GPAW calculations at the HSE06@PBE level gave the band gaps of the 20 crystals of 5 elements listed here. Crystal structures come from a prior relaxation with PBEsol. Mean atomic masses are taken from the formula and were not calculated.

```
crystal	structure	band gap (eV)	mean atomic mass (u)
Mg2AlInP2O10	P2_1	5.69	26
SiGe2CN4O2	P1	5.25	27
LiTaNbHO6	R3	4.84	38
CaAlSnBO6	R3	4.80	29
HfSi2Ge2Sn3O16	P1	4.79	41
CaHf4Zn2SnO12	Immm	4.75	60
Li4H8I3ClO4	Pm	4.63	26
Ca2Hf4ZnSnO12	Immm	4.41	59
LiMgAgC2O6	R3	4.35	24
MgZn2Al2Si3N8	Pm	3.61	25
NaLi2AgH8N4	C2	3.50	13
BaNaSrClO6	F-43m	2.97	38
Cd5PbTeSeS4	Cm	1.97	92
BaSrTa2N2O4	I-42m	1.95	68
BaMgCdTeO6	F-43m	1.85	50
K4AgAuSbAs	Cm	1.62	82
La3Y3TaNbSe14	P1	1.61	94
AlIn3B2Sb3P3	P31m	1.25	71
Cs2GePbI4Br2	I4/mmm	1.18	121
AlGa2In3As3P3	Cm	0.94	69
```

The band gap is largest for Mg2AlInP2O10 (5.69 eV) and smallest for AlGa2In3As3P3 (0.94 eV). The band gap tends to be smaller where the mean atomic mass is higher.

Compare LiTaNbHO6 and NaLi2AgH8N4: the mean atomic mass is 38 u against 13 u, the band gap 4.84 eV against 3.50 eV, so LiTaNbHO6 combines a higher mean atomic mass with a band gap that is larger. Likewise, CaAlSnBO6 has a higher mean atomic mass than LiMgAgC2O6 (29 u against 24 u), while its band gap is larger: 4.80 eV against 4.35 eV. The band gap averages 4.19 eV over the 12 crystals that contain oxygen and 1.96 eV over all others.